Results for point defects in crystals that contain aluminium: density of states near the Fermi level and substitution energy

Calculated values of density of states near the Fermi level and substitution energy follow for 6 point defects in crystals that contain aluminium. Method: PBEsol. Program: ABINIT 10.8.3.

```
crystal	crystal structure	defect	DOS within 0.4 eV of the Fermi level (states/eV per atom)	substitution energy (eV)
Al6GaSbP6	R3m	Hg-doped, cell of 42 atoms	0.07	0.9
AlGaAsN	R3m	Hg-doped, cell of 28 atoms	0.14	1.0
CrAlB3	Cm	C-doped, cell of 30 atoms	0.26	1.4
VAlC2	P3m1	W-doped, +2% biaxial strain in the (0001) plane, cell of 32 atoms	0.36	0.4
CaAl9CoAu	P-6m2	Si-doped, cell of 24 atoms	0.39	0.5
AlPtMo6	Pm-3	Ag-doped, cell of 32 atoms	0.65	2.2
```

The density of states near the Fermi level ranges from 0.07 states/eV per atom for Hg-doped Al6GaSbP6 to 0.65 states/eV per atom for Ag-doped AlPtMo6. No clear link between the density of states near the Fermi level and the substitution energy appears in these results. Note on defects: neutral charge, with atoms exchanged with the pure elements.